### Calculated elastic constant C33, longitudinal speed of sound and elastic constant C44 for crystals that contain tantalum

The following table gives the elastic constant C33, longitudinal speed of sound and elastic constant C44 for 13 crystals that contain tantalum. The values are results of PET-OMat-S calculations run in UPET.

| crystal | structure | C33 (GPa) | longitudinal speed of sound (km/s) | C44 (GPa) |
|---|---|---|---|---|
| TaCu3Se4 | I-42m | 80.3 | 3.7 | 21 |
| LaZrTaO6 | P312 | 143.8 | 5.7 | 51 |
| TaAlCoCu | P4mm | 215.9 | 5.1 | 118 |
| Ta3Co3RuGe | R3 | 226.9 | 4.4 | 33 |
| Ti2TaRu4W | P4/mmm | 301.1 | 4.9 | 82 |
| Ta2CoNiSi2 | R3m | 312.3 | 5.7 | 94 |
| TaMo2 | P4/mmm | 381.8 | 5.2 | 68 |
| TaNbCo9W | R3m | 423.9 | 5.8 | 106 |
| Ta3VC2 | P3m1 | 425.6 | 5.3 | 80 |
| HfTaNb2N4 | P4mm | 455.7 | 6.2 | 54 |
| TaNbCN | R-3m | 482.2 | 6.6 | 134 |
| TaNbWC3 | I4mm | 565.8 | 6.6 | 131 |
| Ta5NbN6 | P-62m | 637.2 | 6.5 | 185 |

Although the longitudinal speed of sound of LaZrTaO6 (5.7 km/s) is close to that of TaNbCo9W (5.8 km/s), the two differ clearly in elastic constant C33, with 143.8 GPa against 423.9 GPa. The data suggest that longitudinal speed of sound and elastic constant C33 are linked, in the sense that a higher elastic constant C33 is mostly found together with a higher longitudinal speed of sound. Against this tendency, LaZrTaO6 has a higher longitudinal speed of sound than Ti2TaRu4W (5.7 km/s and 4.9 km/s) but a lower elastic constant C33 (143.8 GPa and 301.1 GPa). A comparison of group means shows that the 5 crystals that contain niobium average 6.3 km/s in longitudinal speed of sound, and the others 5.0 km/s.